# Table of outward shift of the neighbours and maximum shift of a host atom for point defects in crystals that contain gallium

For 9 point defects in crystals that contain gallium, the outward shift of the neighbours and maximum shift of a host atom were calculated with PBE using VASP 6.6.1. The values are given below.

| crystal | crystal structure | defect | mean outward shift of neighbours (Å) | max. shift of a host atom (Å) |
|---|---|---|---|---|
| GaIn3N4 | Pm | N vacancy (site 3 of 8), cell of 31 atoms | 0.069 | 0.294 |
| AlGa3Sb4 | Pm | Al-on-Ga antisite (site 2 of 6), cell of 32 atoms | 0.004 | 0.006 |
| AlGaIn4Sb6 | Pm | Sb vacancy (next to 1 Al, 1 Ga and 2 In), cell of 23 atoms | -0.067 | 0.648 |
| AlGaO3 | Cm | O vacancy (site 3 of 6), cell of 29 atoms | -0.138 | 0.267 |
| GaInN2 | P3m1 | Ga vacancy (site 2 of 2), cell of 31 atoms | 0.276 | 0.283 |
| Al2Ga2AsP3 | Pmm2 | Ga-on-Al antisite, cell of 32 atoms | 0.006 | 0.009 |
| AlGa2InO6 | Cm | Al-on-Ga antisite (4-fold site), cell of 30 atoms | -0.077 | 0.089 |
| AlGa4As4P | R3m | Ga vacancy (site 3 of 4), cell of 29 atoms | -0.238 | 0.253 |
| Al2GaBAs4 | Pm | Ga vacancy, cell of 31 atoms | -0.231 | 0.409 |

The smallest maximum shift of a host atom is obtained for the Al-on-Ga antisite in AlGa3Sb4 (0.006 Å) and the largest maximum shift of a host atom for the Sb vacancy in AlGaIn4Sb6 (0.648 Å). In this set of crystals, maximum shift of a host atom and outward shift of the neighbours do not appear to be related in any clear way.